# Substitution energy, distance to the site's neighbours, density of states near the Fermi level and maximum atomic spin moment of tin-doped crystals: Calculated Values

This table covers 6 tin-doped crystals. Their substitution energy, distance to the site's neighbours, density of states near the Fermi level and maximum atomic spin moment come from PBEsol calculations run in the unnamed plane-wave code.

```json
[
  {"crystal": "Al2NiO4", "crystal structure": "spinel", "defect": "Sn-doped, cell of 56 atoms", "substitution energy (eV)": 4.4, "mean distance to neighbours (Å)": 2.0644, "DOS within 0.4 eV of the Fermi level (states/eV per atom)": 0.42, "max. spin moment of an atom (μB)": 1.5},
  {"crystal": "VO2", "crystal structure": "P4_2/mnm", "defect": "Sn-doped, cell of 24 atoms", "substitution energy (eV)": 2.7, "mean distance to neighbours (Å)": 2.0490, "DOS within 0.4 eV of the Fermi level (states/eV per atom)": 0.48, "max. spin moment of an atom (μB)": 1.0},
  {"crystal": "Al4CoNi3", "crystal structure": "Im-3m", "defect": "Sn-doped, cell of 32 atoms", "substitution energy (eV)": 1.5, "mean distance to neighbours (Å)": 2.5469, "DOS within 0.4 eV of the Fermi level (states/eV per atom)": 0.55, "max. spin moment of an atom (μB)": 0.4},
  {"crystal": "MnInO3", "crystal structure": "P6_3/mmc", "defect": "Sn-doped, cell of 30 atoms", "substitution energy (eV)": 1.0, "mean distance to neighbours (Å)": 2.0138, "DOS within 0.4 eV of the Fermi level (states/eV per atom)": 0.16, "max. spin moment of an atom (μB)": 3.4},
  {"crystal": "FeSb3", "crystal structure": "Im-3", "defect": "Sn-doped, cell of 32 atoms", "substitution energy (eV)": 0.4, "mean distance to neighbours (Å)": 2.4744, "DOS within 0.4 eV of the Fermi level (states/eV per atom)": 0.74, "max. spin moment of an atom (μB)": 0.9},
  {"crystal": "CsEuSi4", "crystal structure": "Pmmm", "defect": "Sn-doped, cell of 24 atoms", "substitution energy (eV)": -0.2, "mean distance to neighbours (Å)": 2.5557, "DOS within 0.4 eV of the Fermi level (states/eV per atom)": 1.41, "max. spin moment of an atom (μB)": 6.6}
]
```

Of all entries, Sn-doped Al2NiO4 reaches the highest substitution energy (4.4 eV) and Sn-doped CsEuSi4 the lowest (-0.2 eV). Where the density of states near the Fermi level is higher, the substitution energy is usually lower. Sn-doped VO2 and Sn-doped MnInO3 run against this tendency: Sn-doped VO2 has the higher density of states near the Fermi level (0.48 states/eV per atom against 0.16 states/eV per atom), yet its substitution energy is higher, 2.7 eV against 1.0 eV. Split by whether they contain oxygen, the crystals differ in mean substitution energy: 2.7 eV for those 3, 0.6 eV for the others.